This table covers effective electron mass, Young's modulus, bulk modulus and mean nearest-neighbour distance for 13 crystals of space group Cm. The numbers come from calculations. They were run in the unnamed plane-wave code with PBEsol.

| crystal | electron mass (mₑ) | Young's modulus (GPa) | bulk modulus (GPa) | mean nearest-neighbour distance (Å) |
|---|---|---|---|---|
| AlInO3 | 0.264 | 139.63 | 174.1 | 1.90 |
| InAlN2 | 0.159 | 202.04 | 164.3 | 1.96 |
| Al2GaIn3N6 | 0.105 | 189.78 | 159.3 | 1.96 |
| B3SbAsP | 0.295 | 277.45 | 135.2 | 2.02 |
| Al2Ga3InAs4N2 | 0.074 | 122.79 | 92.3 | 2.13 |
| Al3InB2P6 | 0.346 | 137.53 | 96.2 | 2.16 |
| Al3GaInBP6 | 0.267 | 120.52 | 88.2 | 2.25 |
| Zn2SeS | 0.128 | 82.69 | 71.6 | 2.35 |
| Mg2Cd2SeS3 | 0.175 | 45.07 | 56.6 | 2.48 |
| Zn2TeSe | 0.086 | 68.13 | 56.8 | 2.49 |
| ZnBe2CdTe4 | 0.176 | 68.06 | 51.9 | 2.50 |
| Mg2Cd2TeS3 | 0.174 | 43.77 | 51.8 | 2.51 |
| K4Se5S | 0.457 | 26.32 | 17.8 | 2.69 |

In this set, the mean nearest-neighbour distance does not follow the effective electron mass in any clear way. The top value of the effective electron mass belongs to K4Se5S: 0.457 mₑ. The bottom value belongs to Al2Ga3InAs4N2: 0.074 mₑ.